Crystals of space group P4/mmm that contain rhodium: density and mean nearest-neighbour distance

This table holds the density and mean nearest-neighbour distance of 9 crystals of space group P4/mmm that contain rhodium. The numbers come from r2SCAN calculations run in VASP. The mean atomic mass is taken from the formula. It is not a result of the calculations.

| crystal | mean atomic mass (u) | density (g/cm³) | mean nearest-neighbour distance (Å) |
|---|---|---|---|
| Al6Ni5Rh | 46.5 | 6.44 | 2.4904 |
| Al6Co5Rh | 46.6 | 6.68 | 2.4594 |
| Al2CoRh | 54.0 | 7.28 | 2.4962 |
| NbRh | 97.9 | 10.40 | 2.7872 |
| Al3RhIr2 | 94.7 | 11.78 | 2.5840 |
| PdRh | 104.7 | 12.11 | 2.7221 |
| Co2RhW | 101.2 | 13.54 | 2.5898 |
| AuRh | 149.9 | 15.79 | 2.7991 |
| RhW | 143.4 | 16.36 | 2.7292 |

Crystals with a higher mean atomic mass tend to have a larger mean nearest-neighbour distance as well. The trend is not strict. For PdRh the mean atomic mass is 104.7 u, for NbRh it is 97.9 u. So PdRh has the higher mean atomic mass. But the mean nearest-neighbour distance of PdRh (2.7221 Å) is smaller than that of NbRh (2.7872 Å).